**Longitudinal speed of sound, shear modulus and transverse speed of sound of crystals of space group Pm that contain tin**

For 15 crystals of space group Pm that contain tin we calculated the longitudinal speed of sound, shear modulus and transverse speed of sound with PET-MAD-S 1.6, using UPET 0.3.1, and the results are collected in the following table.

| crystal | longitudinal speed of sound (km/s) | shear modulus (GPa) | transverse speed of sound (km/s) |
|---|---|---|---|
| Si7SnC8 | 10.357 | 160 | 6.432 |
| Si5SnN8 | 9.019 | 95 | 4.940 |
| Si3GeSn2N8 | 7.233 | 75 | 3.959 |
| Si6Ge4SnPbC4 | 5.832 | 55 | 3.274 |
| Si5Ge5SnC | 5.766 | 48 | 3.305 |
| Hf2Ge3SnN8 | 4.855 | 38 | 2.390 |
| Cu6MoSnS8 | 4.832 | 25 | 2.305 |
| Si6Ge3Sn7 | 4.513 | 30 | 2.510 |
| Si5Sn7 | 4.403 | 29 | 2.470 |
| SiGe4Sn2Pb | 4.011 | 29 | 2.254 |
| Cu3Ag2PdSn2 | 3.840 | 28 | 1.703 |
| Pt4SiSn3 | 3.734 | 40 | 1.749 |
| InCu3Ag2Sn2 | 3.458 | 19 | 1.463 |
| Ge2SnPb | 3.442 | 22 | 1.850 |
| CdSn2Pb3S6 | 3.309 | 21 | 1.793 |

As a rule of thumb for this table, the longitudinal speed of sound is higher in crystals whose transverse speed of sound is higher. Ge2SnPb and Cu3Ag2PdSn2 go against this. Although Ge2SnPb has the higher transverse speed of sound of the two, 1.850 km/s against 1.703 km/s, its longitudinal speed of sound is lower, 3.442 km/s against 3.840 km/s.

Likewise, Si6Ge3Sn7 has a higher transverse speed of sound than Hf2Ge3SnN8 (2.510 km/s and 2.390 km/s, respectively), while its longitudinal speed of sound is lower (4.513 km/s against 4.855 km/s). Among the crystals that contain carbon, 3 in all, the mean longitudinal speed of sound is 7.318 km/s, while the remaining crystals average 4.721 km/s.